### Results for crystals that contain strontium: band gaps

For 11 crystals that contain strontium, the table gives the band gaps calculated with r2SCAN+rVV10 in the unnamed plane-wave code. PBEsol was used beforehand to relax the crystal structures. No calculation is involved in the mean atomic mass, which is taken from the formula.

```
crystal             band gap (eV)  mean atomic mass (u)
Sr3ZrHfRuO9 (P3m1)           0.00                  51.8
Sr2CrGeO6 (P-3m1)            0.00                  39.6
Sr3ZrTiRuO9 (P3m1)           0.00                  43.1
Sr2ReGeO6 (P-3m1)            0.80                  53.0
BaSrZn2S2O2 (Amm2)           2.71                  56.5
SrYCoO4 (I4mm)               0.75                  42.8
Sr3ZrOsO7 (I4mm)             0.00                  54.7
Sr3Zr2TiO9 (Cmmm)            3.02                  42.5
Sr2VGeO6 (P-3m1)             0.33                  39.5
Sr2TiGeO6 (P-3m1)            2.91                  39.2
Sr2MnGeO6 (P-3m1)            2.42                  39.9
```

The mean atomic mass of Sr2VGeO6 is 39.5 u, close to the 39.9 u of Sr2MnGeO6, yet the band gap is 0.33 eV against 2.42 eV. In these data, mean atomic mass and band gap do not appear to be related in any clear way.